This entry collects change in volume per atom, distance to the site's neighbours and density of states near the Fermi level for 9 point defects in crystals that contain nitrogen. The values come from r2SCAN calculations carried out in VASP.

| crystal | crystal structure | defect | change in volume (%) | mean distance to neighbours (Å) | DOS within 0.4 eV of the Fermi level (states/eV per atom) |
|---|---|---|---|---|---|
| Ti8CN3 | P-4m2 | B-doped, cell of 24 atoms | 1.73 | 2.1388 | 0.56 |
| ScN | rock salt | 6.25% Hf | -0.14 | 2.2168 | 0.07 |
| NbN | WC type | 25% Ta | -0.10 | 2.2229 | 0.08 |
| ZrTi3N4 | Pm-3m | Pb-doped, cell of 32 atoms | 2.09 | 2.2374 | 0.40 |
| ZrHfN2 | P-6m2 | 25% C | 2.13 | 2.2771 | 0.24 |
| TaNbCN | P3m1 | 11.1% O | 0.08 | 2.2896 | 0.46 |
| ZrMoN2 | P-6m2 | 25% Hf | -0.56 | 2.2955 | 0.46 |
| Zr2Hf5NbN8 | Pm | 12.5% O | 0.44 | 2.3638 | 0.28 |
| HfWN | P31m | P-doped, cell of 27 atoms | 3.58 | 2.5622 | 0.32 |

The change in volume per atom and the distance to the site's neighbours do not appear to be related in any consistent way here.